# Calculated density of states near the Fermi level and work function of films that contain arsenic

The table lists the density of states near the Fermi level and work function of 13 films that contain arsenic. All values were calculated with PBE in Quantum ESPRESSO. Before these calculations, the structures had been relaxed with PBEsol.

| crystal | crystal structure | film | DOS within 0.2 eV of the Fermi level (states/eV per atom) | work function (eV) |
|---|---|---|---|---|
| TaNbAsP(010) | Imm2 | 6.8 Å | 0.5 | 4.703 |
| BaNi2As2(101) | I4/mmm | 11.6 Å | 0.7 | 4.111 |
| NbSiAs(100) | P4/nmm | 13.9 Å | 0.4 | 4.405 |
| MoSiAs(001) | – | 8 Å, As at the surface | 0.7 | 4.684 |
| Ta2WAsN2(10-10) | – | 9 Å, As at the surface | 0.4 | 4.621 |
| NiAs2(100) | Pnnm | 4.7 Å | 0.6 | 4.745 |
| NiAs(11-20) | – | 7 Å, Ni at the surface | 0.6 | 4.900 |
| In2SbAs(010) | Cm | 11.4 Å | 0.4 | 4.279 |
| Mn2CrMoAs4(010) | – | 12 Å, Mo at the surface | 0.8 | 3.618 |
| FeNiAs2(11-20) | – | 7 Å, Fe at the surface | 0.8 | 4.861 |
| Nb2AsP(010) | Imm2 | 8.5 Å | 0.7 | 4.559 |
| B4SbAs3(110) | – | 14 Å, Sb at the surface | 0.1 | 4.365 |
| MnCrAs2(010) | – | 12 Å, Cr at the surface | 0.7 | 3.785 |

At one end of the work function column stands NiAs(11-20) with 4.900 eV. At the other end stands Mn2CrMoAs4(010) with 3.618 eV. The work function does not follow the density of states near the Fermi level in any consistent way here.